### Values of band gaps for crystals that contain arsenic

This table gives calculated band gaps for 10 crystals that contain arsenic. The calculations used LDA and were run in FLEUR. Before these calculations, all structures had been relaxed using PBEsol. No calculation is involved in the mean atomic mass, which is obtained from the formula of each crystal.

```
crystal            band gap (eV)  mean atomic mass (u)
BaLiAs (P-6m2)              0.49                 73.06
AlBAs2 (R3m)                0.36                 46.91
AlGa2As3 (Imm2)             0.66                 65.20
AlAs (Cmcm)                 0.00                 50.95
BaFe2As2 (I4/mmm)           0.00                 79.77
Ga2AsP (R-3m)               0.00                 61.34
GaB2SbAs2 (I-4m2)           0.15                 60.49
GaIn3AsP3 (Pmm2)            0.26                 72.75
In3SbAsP (Imm2)             0.00                 95.35
Cu3AsP (Pmm2)               0.00                 59.31
```

Separating the 4 crystals that contain phosphorus from the rest gives mean band gap values of 0.07 eV and 0.28 eV respectively. Within this set, the mean atomic mass does not follow the band gap in any recognizable way.

Measured band gaps are usually larger than those obtained with LDA.